**A table of computed Young's modulus, volume per atom and elastic constant C12 for crystals of four elements**

This table gives computed Young's modulus, volume per atom and elastic constant C12 for 20 crystals of four elements. The calculations used PET-OMat-S as implemented in UPET.

| crystal | structure | Young's modulus (GPa) | volume per atom (Å³) | C12 (GPa) |
|---|---|---|---|---|
| MgZn2Hg3Te6 | P3m1 | 39 | 34.066 | 29 |
| Mg5HgTe4Se2 | P3m1 | 33 | 32.510 | 31 |
| CdPb3Se2S2 | R-3m | 46 | 26.834 | 45 |
| Zn2InCuS4 | I-42m | 78 | 20.939 | 55 |
| Mg2ZrVS6 | R3 | 72 | 19.955 | 56 |
| Y2Mn2N3Cl3 | P-6m2 | 52 | 18.060 | 81 |
| ZrHfTi2Mo8 | P3m1 | 151 | 17.550 | 157 |
| Hf4Sn2CN | P-3m1 | 196 | 17.157 | 92 |
| TiNb3Al2Rh6 | P-3m1 | 49 | 15.420 | 207 |
| ZrNiRuSi2 | I-4m2 | 208 | 14.710 | 139 |
| TaCuRhRu | P4mm | 211 | 14.502 | 212 |
| TaMn6Al3As3 | P-6m2 | 223 | 14.006 | 95 |
| Al4Ni2AgRh | P4/mmm | 125 | 13.525 | 69 |
| CoCuRhMo | I-4m2 | 205 | 12.949 | 215 |
| CrGaFeCo | F-43m | 92 | 12.386 | 124 |
| MnFe4Co2Pt | P4/mmm | 191 | 12.166 | 173 |
| Ti2MnPbO6 | R3 | 115 | 12.103 | 98 |
| HfWCN | P3m1 | 479 | 11.300 | 154 |
| LaAl2BiO6 | R3 | 237 | 11.198 | 113 |
| GaCo2NiN | P4/mmm | 179 | 10.597 | 114 |

In most cases, the crystals with a higher Young's modulus have a smaller volume per atom. An exception appears for ZrNiRuSi2 and Ti2MnPbO6. Their Young's moduli are 208 GPa and 115 GPa, so the Young's modulus of ZrNiRuSi2 is higher. Their volumes per atom are 14.710 Å³ and 12.103 Å³, so the volume per atom of ZrNiRuSi2 is larger. Hf4Sn2CN and CrGaFeCo form one more exception. The higher Young's modulus belongs to Hf4Sn2CN (196 GPa, compared with 92 GPa for CrGaFeCo). The volume per atom of Hf4Sn2CN, at 17.157 Å³, is larger than the 12.386 Å³ found for CrGaFeCo. MgZn2Hg3Te6 has the largest volume per atom in the table, at 34.066 Å³. GaCo2NiN has the smallest, at 10.597 Å³.